## Calculated maximum zone-centre phonon frequency without LO shift, minimum optical phonon frequency and volume per atom across crystals of two elements

Here are 8 crystals of two elements with their maximum zone-centre phonon frequency without LO shift, minimum optical phonon frequency and volume per atom. None of these numbers were measured. They come from PBEsol calculations run in the unnamed plane-wave code. No calculation went into the mean atomic mass. The formula determines it.

```
crystal   structure  max. phonon at Γ, no LO shift (cm⁻¹)  min. optical phonon at Γ (cm⁻¹)  volume per atom (Å³)  mean atomic mass (u)
LaAl6         Pm-3m                                585.57                           −98.94                 31.23                    43
V7Cu          Im-3m                                308.94                           130.62                 12.69                    53
LiAg3    Cu3Au type                                309.73                           112.78                 15.96                    83
Hf3N4         Fd-3m                                805.36                            63.30                 13.04                    84
MgTa3         Pm-3n                                320.95                            27.60                 17.87                   142
Ta3Sb2         R-3m                                211.97                            46.84                 20.74                   157
ScPt3    Cu3Au type                                233.76                           125.99                 15.44                   158
Pt3Re        I4/mmm                                190.12                           119.80                 14.74                   193
```

The maximum zone-centre phonon frequency without LO shift ranges from 190.12 cm⁻¹ for Pt3Re up to 805.36 cm⁻¹ for Hf3N4. There is a clear trend. A higher mean atomic mass tends to come with a lower maximum zone-centre phonon frequency without LO shift. A few crystals may break it.

The tendency does not hold for Hf3N4 and V7Cu. With 84 u against 53 u, Hf3N4 has the higher mean atomic mass, but with 805.36 cm⁻¹ against 308.94 cm⁻¹, its maximum zone-centre phonon frequency without LO shift is higher. Compare LiAg3 and Hf3N4. Their mean atomic mass barely differs: 83 u against 84 u. Their maximum zone-centre phonon frequency without LO shift does: 309.73 cm⁻¹ against 805.36 cm⁻¹. Look for negative numbers among the phonon frequencies. Each one stands for an imaginary frequency. Its presence means this form of the crystal is not stable.